Results for crystals that contain platinum: maximum zone-centre phonon frequency without LO shift and mean nearest-neighbour distance

This table lists the maximum zone-centre phonon frequency without LO shift and mean nearest-neighbour distance of 13 crystals that contain platinum. All values were calculated with PBE in SIESTA.

| crystal | structure | max. phonon at Γ, no LO shift (cm⁻¹) | mean nearest-neighbour distance (Å) |
|---|---|---|---|
| InCuPt | half-Heusler | 214.79 | 2.612 |
| ZnAgPt2 | P4/mmm | 203.63 | 2.786 |
| FeCoNiPt | Pmmm | 238.68 | 2.587 |
| AlPt | CsCl type | 224.19 | 2.678 |
| NiPtMo2 | P2/m | 229.45 | 2.679 |
| Ca3CdPt3Pb | R-3m | 269.65 | 2.951 |
| YPt3 | Cu3Au type | 195.37 | 2.917 |
| Ag2PtF6 | P-3m1 | 545.30 | 2.138 |
| AlCuPt | half-Heusler | 270.79 | 2.549 |
| PtIr | P4/mmm | 184.48 | 2.762 |
| AlPtIrAs | Pmn2_1 | 341.41 | 2.548 |
| Cu6Pt | C2/m | 244.63 | 2.545 |
| FePt | P4/mmm | 235.90 | 2.700 |

In most cases a higher maximum zone-centre phonon frequency without LO shift goes with a smaller mean nearest-neighbour distance. The tendency does not always hold. For Ca3CdPt3Pb the maximum zone-centre phonon frequency without LO shift is 269.65 cm⁻¹, for InCuPt it is 214.79 cm⁻¹. The mean nearest-neighbour distance of Ca3CdPt3Pb is 2.951 Å, which is larger than the 2.612 Å of InCuPt.